## Minimum direct gap and formation energy across a set of crystals of space group R3m

We calculated the minimum direct gap and formation energy of 14 crystals of space group R3m with r2SCAN, using VASP. The results are shown in the table below. The mean atomic mass is given for reference. It follows from the formula and is not something the calculations produce.

```
crystal,minimum direct gap (eV),mean atomic mass (u),formation energy (eV/atom)
BaSrZr2O6,3.8,50,-3.62
HfTiPb2O6,3.1,74,-2.71
ScCdPS,2.5,55,-1.03
MgCdS2,2.4,50,-1.22
Zn2SeS,2.0,60,-0.90
In2O3,1.5,56,-1.77
K4BeAsP,1.5,39,-0.54
LiAlSe2,1.3,48,-1.14
YTaNi2Sn2,0.9,104,-0.53
Al3Ga4Sb7,0.7,87,-0.24
Zn3Hg2SeS4,0.7,80,-0.61
GeSn4Te4Se,0.5,114,-0.23
AlIn4N5,0.3,56,-0.34
AlIn6Sb7,0.2,112,-0.24
```

The minimum direct gap spans a range from 0.2 eV for AlIn6Sb7 up to 3.8 eV for BaSrZr2O6. These are the smallest and largest values in the table. There is a tendency in the table: where the minimum direct gap is larger, the formation energy is usually lower. It is a tendency, not a strict law, so some crystals may not follow it. We can see an exception when we compare ScCdPS with In2O3. ScCdPS has the larger minimum direct gap (2.5 eV against 1.5 eV), and yet its formation energy of -1.03 eV/atom is higher than the -1.77 eV/atom of In2O3. We can split the table into two groups. The 3 crystals that contain oxygen have an average minimum direct gap of 2.8 eV, and the other crystals average 1.2 eV.